Calculations with PBEsol in SIESTA 5.4.2 give the distance to the site's neighbours and change in volume per atom of 13 point defects in crystals that contain tin. The table collects the results.

| crystal | crystal structure | defect | mean distance to neighbours (Å) | change in volume (%) |
|---|---|---|---|---|
| SnTe | Immm | Al-doped, −2% biaxial strain in the (110) plane, cell of 32 atoms | 2.9713 | −0.7 |
| SiGeSn2 | P-4m2 | 12.5% Sb | 2.8594 | 2.0 |
| Sn2PbS3 | P-3m1 | Sb-doped, cell of 24 atoms | 2.8423 | 0.1 |
| Sn2TeS3 | Ima2 | 16.7% Cl | 2.8074 | 1.4 |
| Ga5GeSn2 | P3m1 | 5% As | 2.7846 | 1.0 |
| ZnCuAgSnTe4 | I-4 | Au-doped, cell of 40 atoms | 2.7083 | 0.3 |
| Si2Ge3Sn7 | P3m1 | 14.3% Ga | 2.6381 | −4.1 |
| SnP | rock salt | Al-doped, cell of 32 atoms | 2.6379 | −1.5 |
| MgSnAs2 | R3m | 14.3% In | 2.6374 | 1.1 |
| Si7Sn | R3m | 14.3% Al | 2.5265 | 2.9 |
| Sn2SeS3 | Imm2 | 25% Al | 2.4662 | −5.7 |
| Sc2ZnSnO6 | R3 | 8.33% N | 2.1869 | 0.9 |
| Ba3Hf2SnO9 | P-3m1 | N-doped, cell of 30 atoms | 2.1338 | 0.7 |

The change in volume per atom spans a range from −5.7 % for Sn2SeS3 with 25% Al to 2.9 % for Si7Sn with 14.3% Al. Here the distance to the site's neighbours does not follow the change in volume per atom in any clear way.